The table below lists the basal-plane Drude plasma energy and Fermi velocity of 11 crystals that contain aluminium. All values were calculated with PBEsol in GPAW.

```
crystal   structure  basal-plane Drude plasma energy (eV)  mean Fermi velocity (×10⁵ m/s)
AlCu2Pt       P-3m1                                 7.311                             6.1
AlGaNi2      P4/mmm                                 7.290                             7.0
AlCuAu2       I-4m2                                 6.981                             9.3
Al2CuAg        P3m1                                 6.929                             8.6
AlNiCu2      P4/mmm                                 6.878                             5.6
AlCuPt         P3m1                                 6.574                             7.0
Al2NiCu        P3m1                                 5.783                             5.5
NbAlCoRh       P4mm                                 5.302                             4.2
TaAlCoRh       P4mm                                 5.148                             4.2
TiAl2Ag        P3m1                                 3.872                             2.4
TiAlWMo        P4mm                                 3.563                             2.9
```

A higher Fermi velocity is, for the most part, accompanied by a higher basal-plane Drude plasma energy. One deviation concerns Al2CuAg and AlCu2Pt. The Fermi velocity is higher for Al2CuAg, at 8.6 ×10⁵ m/s against 6.1 ×10⁵ m/s, but the basal-plane Drude plasma energy of Al2CuAg, 6.929 eV, is lower than that of AlCu2Pt, 7.311 eV. A comparison of averages gives a mean basal-plane Drude plasma energy of 6.743 eV for the 6 crystals that contain copper, against 5.035 eV for all other entries. The basal-plane Drude plasma energy ranges from 3.563 eV for TiAlWMo to 7.311 eV for AlCu2Pt.